# Table: net spin moments per atom for crystals of three elements

The table lists net spin moments per atom for 11 crystals of three elements, calculated with r2SCAN in VASP. These calculations use structures relaxed earlier with PBE. Mean atomic masses come from the chemical formulas, not from the calculations.

```
crystal	structure	mean atomic mass (u)	net moment per atom (μB)
Fe4Co3Ni	Cmmm	57.36	2.3
MnCdO2	R-3m	49.84	1.2
InCo4Ge	P-6m2	70.53	1.0
CrPtO2	R-3m	69.77	0.7
Co3SnC	Pm-3m	61.50	0.6
LaNi2Pt3	Cmmm	140.26	0.3
InNiO3	P4mm	44.30	0.2
TiVO4	P-42_1m	27.13	0.2
Nb2CoRu	P4/mmm	86.45	0.0
RuPbO4	Cmmm	62.04	0.0
MnCuP	P4/nmm	49.82	0.0
```

The net spin moment per atom and the mean atomic mass show no clear relation here. Crystals that contain cobalt (4 in the table) average 1.0 μB in net spin moment per atom, against 0.4 μB for the others.